The table below lists the calculated density and mean nearest-neighbour distance of 7 crystals of three elements. All values were obtained with rigid-ion Morse in LAMMPS 22 Jul 2025.

| crystal | structure | density (g/cm³) | mean nearest-neighbour distance (Å) |
|---|---|---|---|
| LiAlO2 | P4_12_12 | 2.7 | 1.779 |
| CaZn5O6 | P-4m2 | 5.1 | 1.995 |
| ZrSn3O8 | Cm | 5.6 | 1.988 |
| MgZn2O3 | Ama2 | 3.9 | 1.970 |
| SrGeO3 | cubic perovskite | 6.2 | 2.073 |
| CaZnO2 | R-3m | 5.1 | 2.203 |
| Ti3GeO8 | Immm | 4.7 | 1.924 |

The density ranges from 2.7 g/cm³ for LiAlO2 up to 6.2 g/cm³ for SrGeO3. There is a broad tendency for the density to be higher in crystals whose mean nearest-neighbour distance is larger. The trend does not hold for CaZnO2 and ZrSn3O8. Although the mean nearest-neighbour distance of CaZnO2, 2.203 Å, is larger than that of ZrSn3O8, 1.988 Å, its density is lower, at 5.1 g/cm³ against 5.6 g/cm³.